Calculated mean nearest-neighbour distance, density of states near the Fermi level and density of crystals of space group I4/mmm

For 10 crystals of space group I4/mmm we calculated the mean nearest-neighbour distance, density of states near the Fermi level and density with WC, using Quantum ESPRESSO, and collected the results in the table below. Unlike the other columns, the mean atomic mass does not come from the calculations but from the formula of each crystal.

```
crystal,mean nearest-neighbour distance (Å),DOS within 0.2 eV of the Fermi level (states/eV per atom),mean atomic mass (u),density (g/cm³)
Sc2BC2,1.775,0.4,24.95,3.6
NbAl3,2.704,0.1,43.46,4.6
LaNi2B2C,1.888,0.4,48.32,7.0
Ga2SeO2,2.204,0.2,50.08,6.3
Ti2Zn,2.735,1.0,53.70,5.7
NbGa3,2.670,0.2,75.52,8.1
NbGe3,2.726,0.8,77.70,7.6
NbPd3,2.750,0.5,103.04,11.3
In,3.277,0.4,114.82,7.4
Sn,3.282,0.5,118.71,7.5
```

The mean nearest-neighbour distance ranges from 1.775 Å for Sc2BC2 to 3.282 Å for Sn. As a rule, the mean nearest-neighbour distance is larger where the mean atomic mass is higher. This is a tendency, not a strict law. Ga2SeO2 and NbAl3 are an example where the tendency fails: the mean atomic mass of Ga2SeO2 is higher (50.08 u against 43.46 u), and still its mean nearest-neighbour distance, 2.204 Å, is smaller than the 2.704 Å found for NbAl3.